Calculated mean nearest-neighbour distance, elastic constant C33, Young's modulus and formation energy of crystals of space group I4/mmm that contain arsenic

Listed below are 9 crystals of space group I4/mmm that contain arsenic together with their mean nearest-neighbour distance, elastic constant C33, Young's modulus and formation energy. Each value is the result of a PET-OMat-S calculation performed in UPET 0.3.1.

| crystal | mean nearest-neighbour distance (Å) | C33 (GPa) | Young's modulus (GPa) | formation energy (eV/atom) |
|---|---|---|---|---|
| Cs5Cd2As3 | 3.42 | 34 | 20.1 | -0.1562 |
| Rb5Cd2As3 | 3.33 | 35 | 26.2 | -0.1744 |
| K5Cd2As3 | 3.22 | 40 | 30.4 | -0.2504 |
| Na5Cd2As3 | 2.96 | 45 | 45.7 | -0.3385 |
| LaMnBiAs | 2.89 | 83 | 96.2 | -0.6211 |
| SrVAs2 | 2.75 | 102 | 90.0 | -0.6819 |
| Hf4As4C | 2.51 | 119 | 40.7 | -0.3744 |
| ZrPd7As2 | 2.62 | 162 | 104.3 | -0.5502 |
| ScPd7As2 | 2.60 | 172 | 115.3 | -0.5860 |

At the two ends of the range in formation energy are SrVAs2, with -0.6819 eV/atom, and Cs5Cd2As3, with -0.1562 eV/atom. In general, the formation energy is lower where the Young's modulus is higher, with some exceptions. The tendency does not hold for ZrPd7As2 and SrVAs2: with 104.3 GPa the Young's modulus of ZrPd7As2 is higher than the 90.0 GPa of SrVAs2, while the formation energy of ZrPd7As2, -0.5502 eV/atom, is higher than that of SrVAs2, -0.6819 eV/atom. Along the series Na5Cd2As3 -0.3385 eV/atom, K5Cd2As3 -0.2504 eV/atom, Rb5Cd2As3 -0.1744 eV/atom, Cs5Cd2As3 -0.1562 eV/atom, in which a single element is exchanged for the one below it in its group, the formation energy becomes larger at each step. For the 4 crystals that contain cadmium, the formation energy averages -0.2299 eV/atom. The corresponding figure for the other crystals is -0.5627 eV/atom.